Calculations with PBEsol in VASP supplied the transverse speed of sound and minimum optical phonon frequency shown below for 16 crystals of space group I-42m.

| crystal | transverse speed of sound (km/s) | min. optical phonon at Γ (cm⁻¹) |
|---|---|---|
| Ga4SbAs3 | 2.70 | 65.9 |
| In4SbAs2P | 2.18 | 47.1 |
| B4AsP3 | 6.50 | 251.7 |
| Al4AsP3 | 4.03 | 119.6 |
| NaMg2AlSe4 | 1.86 | 62.6 |
| NaInCd2Se4 | 1.50 | 42.0 |
| Tl2HgSiTe4 | 1.20 | 19.7 |
| InB3P4 | 4.89 | 143.2 |
| Ga4SbAs2P | 2.84 | 69.0 |
| Cu2HgSiTe4 | 1.85 | 34.9 |
| Mg2AlAuTe4 | 1.67 | 27.7 |
| Al4SbAs2P | 3.23 | 84.3 |
| Li2CdSnS4 | 2.13 | 70.4 |
| Mg2AlAgSe4 | 1.98 | 42.8 |
| ZnCu2SiSe4 | 2.37 | 60.5 |
| BeAg2PbS4 | 1.77 | 45.0 |

The minimum optical phonon frequency ranges from 19.7 cm⁻¹ for Tl2HgSiTe4 to 251.7 cm⁻¹ for B4AsP3. On the whole, the transverse speed of sound is higher where the minimum optical phonon frequency is higher. One exception is NaMg2AlSe4: its minimum optical phonon frequency of 62.6 cm⁻¹ is higher than the 47.1 cm⁻¹ of In4SbAs2P, but its transverse speed of sound, 1.86 km/s, is lower than that of In4SbAs2P, 2.18 km/s. A further exception is found in Li2CdSnS4 and Ga4SbAs3. Although the minimum optical phonon frequency of Li2CdSnS4 is higher, at 70.4 cm⁻¹ compared with 65.9 cm⁻¹, its transverse speed of sound (2.13 km/s) is lower than that of Ga4SbAs3 (2.70 km/s). In the series Al4SbAs2P 84.3 cm⁻¹, Ga4SbAs2P 69.0 cm⁻¹, In4SbAs2P 47.1 cm⁻¹, only one element changes, moving down a group, and the minimum optical phonon frequency falls at each step.